# Crystals of space group P-3m1 and their calculated formation energies

The table below lists the formation energies of 7 crystals of space group P-3m1, calculated with RPA@r2SCAN in VASP. The crystal structures had previously been relaxed with r2SCAN. The mean atomic mass listed in the table follows from the composition and requires no calculation.

```
crystal    formation energy (eV/atom)  mean atomic mass (u)
Sn2PbTe3                       -0.326                 137.9
Sn2PbSe3                       -0.480                 113.6
Sn2PbS3                        -0.551                  90.1
NaIrS2                         -0.895                  69.8
Mg2PbS3                        -1.392                  58.7
Ca2CdO3                        -2.590                  40.1
LaScAl2O6                      -3.388                  33.4
```

The formation energy ranges from -3.388 eV/atom for LaScAl2O6 to -0.326 eV/atom for Sn2PbTe3. Sorting the crystals by mean atomic mass or by formation energy gives the identical sequence.